## Table of distance to the site's neighbours, substitution energy, density of states near the Fermi level and change in volume per atom for bromine-doped crystals that contain tellurium

Below are 10 bromine-doped crystals that contain tellurium with their distance to the site's neighbours, substitution energy, density of states near the Fermi level and change in volume per atom. I computed every value in the unnamed code at the rVV10 level.

```
crystal,crystal structure,defect,mean distance to neighbours (Å),substitution energy (eV),DOS within 0.4 eV of the Fermi level (states/eV per atom),change in volume (%)
SnPbTeSe2,R3m,"Br-doped, cell of 35 atoms",3.2343,-1.5,0.50,0.048
VMoTe3S,P3m1,"Br-doped, cell of 24 atoms",2.5835,-1.0,0.36,-1.117
Sn2TeSeS2,Cm,"Br-doped, cell of 24 atoms",3.0143,-0.6,0.33,2.194
VMo3Te8,Pm,"Br-doped, cell of 24 atoms",2.5973,-0.6,0.43,0.073
ZrMo3Te8,Pm,"Br-doped, cell of 24 atoms",2.8799,-0.6,0.59,0.560
Sc2GeTe2Se2,R3m,"Br-doped, cell of 28 atoms",2.8106,-0.3,0.30,0.014
Zr3Te2,I4/mmm,"Br-doped, cell of 25 atoms",2.9179,-0.3,0.74,-0.630
Zr3PtTe4S4,Pm,"Br-doped, cell of 24 atoms",3.0112,-0.1,0.27,1.619
TiMo3Te2Se6,Imm2,"Br-doped, cell of 24 atoms",2.6324,0.1,0.38,-0.526
TaW3Te4Se4,P3m1,"Br-doped, cell of 36 atoms",2.6847,0.4,0.41,-0.894
```

I find the highest density of states near the Fermi level for Br-doped Zr3Te2 (0.74 states/eV per atom) and the lowest density of states near the Fermi level for Br-doped Zr3PtTe4S4 (0.27 states/eV per atom). The substitution energy and the density of states near the Fermi level appear unrelated in this set of crystals. For the 3 crystals that contain sulfur, the density of states near the Fermi level averages 0.32 states/eV per atom, against 0.48 states/eV per atom for the remaining ones. Defect energies in this data set refer to neutral defects, with atoms exchanged with the pure elements.